## A table of crystals that contain zirconium with their volume per atom and density

The table below lists the volume per atom and density of 9 crystals that contain zirconium, as calculated with PBE in VASP 6.6.1. The mean atomic mass is given for reference. It is determined by the formula rather than by the calculations. PBE usually gives volumes slightly larger than measured, and hence densities slightly too low.

| crystal | structure | mean atomic mass (u) | volume per atom (Å³) | density (g/cm³) |
|---|---|---|---|---|
| ZrH | R-3m | 46.1 | 12.10 | 6.3 |
| ZrH | P-3m1 | 46.1 | 12.95 | 5.9 |
| Zr11Al6Si6 | Amm2 | 58.0 | 19.69 | 4.9 |
| Zr2PdS3 | P6/mmm | 64.2 | 20.96 | 5.1 |
| Mg2Zr3 | Pm-3m | 64.5 | 26.73 | 4.0 |
| ZrTaS4 | F-43m | 66.7 | 16.61 | 6.7 |
| KZr2 | fluorite | 73.8 | 30.57 | 4.0 |
| ZrSe3 | P2_1/m | 82.0 | 26.31 | 5.2 |
| Zr2Br | P6/mmm | 87.5 | 23.24 | 6.2 |

For ZrH (R-3m) and Zr2Br, the densities are nearly equal (6.3 g/cm³, 6.2 g/cm³), whereas the volumes per atom, 12.10 Å³ and 23.24 Å³, differ markedly. In most cases, the crystals whose density is higher are those whose volume per atom is smaller. The tendency does not hold in every case. Compare ZrSe3 and Zr11Al6Si6: the former has the higher density (5.2 g/cm³ against 4.9 g/cm³), but its volume per atom is larger (26.31 Å³ against 19.69 Å³). The higher density of ZrSe3 compared with Zr11Al6Si6, despite its larger volume per atom, is explained entirely by the masses of the atoms. For ZrSe3 the mean atomic mass is 82.0 u, and for Zr11Al6Si6 it is 58.0 u.